Computed band gap, electron affinity and ionisation energy across films with (001) faces

This table covers 7 films with (001) faces. It shows band gap, electron affinity and ionisation energy. Each value is an r2SCAN result from GPAW. All structures come from an earlier relaxation with PBEsol.

| crystal | crystal structure | film | band gap (eV) | electron affinity (eV) | ionisation energy (eV) |
|---|---|---|---|---|---|
| NaBH4(001) | P4_2/nmc | 14.5 Å | 6.6 | 0.528 | 7.1 |
| BaI2(001) | Pnma | 15.9 Å | 4.2 | 2.674 | 6.9 |
| BiVO4(001) | I4_1/a | 11.6 Å | 2.3 | 5.117 | 7.5 |
| Ge(001) | P4_32_12 | 5.3 Å, H-capped | 2.2 | 3.264 | 5.4 |
| PbSe(001) | rock salt | 15.4 Å | 0.9 | 3.623 | 4.5 |
| OsSe2(001) | – | 9 Å, Se at the surface | 0.4 | 4.529 | 4.9 |
| Os3Te2Se4(001) | – | 9 Å, Te at the surface | 0.3 | 4.363 | 4.7 |

As a rule, a larger band gap goes with a higher ionisation energy. Some crystals may not follow it. NaBH4(001) goes against this. Its band gap is larger than that of BiVO4(001), 6.6 eV against 2.3 eV. Yet its ionisation energy is lower: 7.1 eV against 7.5 eV.